Crystals of space group P3m1 that contain arsenic compared by transverse speed of sound, density and lattice parameter a

The table below lists the transverse speed of sound, density and lattice parameter a of 12 crystals of space group P3m1 that contain arsenic. I calculate all values with PBE in VASP 6.6.1.

| crystal | transverse speed of sound (km/s) | density (g/cm³) | a (Å) |
|---|---|---|---|
| Al3AsP2 | 4.01 | 2.78 | 3.95 |
| Ga3AsP2 | 3.28 | 4.40 | 3.95 |
| AlIn2As2P | 2.63 | 4.58 | 4.21 |
| In3AsP2 | 2.43 | 4.85 | 4.27 |
| Al4As3P | 3.49 | 3.30 | 4.00 |
| Al2InAs3 | 2.82 | 4.28 | 4.16 |
| AlBAs2 | 3.72 | 4.18 | 3.70 |
| Al3As2P | 3.63 | 3.20 | 4.00 |
| AlIn2AsP2 | 2.81 | 4.29 | 4.15 |
| Ga2InSbAs2 | 2.35 | 5.22 | 4.29 |
| AlGa2SbAs2 | 2.69 | 4.70 | 4.17 |
| Al2AsP | 3.74 | 3.00 | 3.96 |

The density and the transverse speed of sound mostly run against each other. A higher density usually comes with a lower transverse speed of sound. Against this tendency, Ga3AsP2 has a higher density than Al2InAs3 (4.40 g/cm³ against 4.28 g/cm³) and yet a higher transverse speed of sound (3.28 km/s against 2.82 km/s).

Al3AsP2 has the highest transverse speed of sound in the table, 4.01 km/s, and Ga2InSbAs2 the lowest, 2.35 km/s. Averaged over the crystals that contain indium, 5 in all, the transverse speed of sound is 2.61 km/s. For the rest it is 3.51 km/s.